Computed with PET-OMAD-S (UPET 0.3.1): minimum optical phonon frequency, density, Young's modulus and elastic constant C33 for 11 crystals of space group P3m1.

```
crystal	min. optical phonon at Γ (cm⁻¹)	density (g/cm³)	Young's modulus (GPa)	C33 (GPa)
AlGaIn4P6	35.64	4.3	86	140.91
SiSn	41.64	4.5	72	106.55
Sc3GaIn4N8	40.21	5.6	136	199.87
MgHg3Te2S2	15.95	6.8	37	77.52
ZrNb2CN2	113.84	7.9	338	381.94
Zr5HfCN5	81.65	8.4	352	375.43
Ti2WCN2	119.65	9.1	367	409.31
Zr2TaC2N	111.88	9.4	376	396.01
ZrTa3Al2C2	62.04	10.0	271	300.12
TaNbN	102.46	12.0	237	395.69
TaW2MoN4	49.05	12.2	160	569.24
```

Where the Young's modulus is higher, the minimum optical phonon frequency is mostly higher as well. Compare AlGaIn4P6 and SiSn: the Young's modulus of AlGaIn4P6 is higher (86 GPa against 72 GPa), while its minimum optical phonon frequency is lower (35.64 cm⁻¹ against 41.64 cm⁻¹). The highest Young's modulus belongs to Zr2TaC2N (376 GPa) and the lowest to MgHg3Te2S2 (37 GPa). The Young's modulus averages 341 GPa over the 5 crystals that contain carbon and 121 GPa over the rest.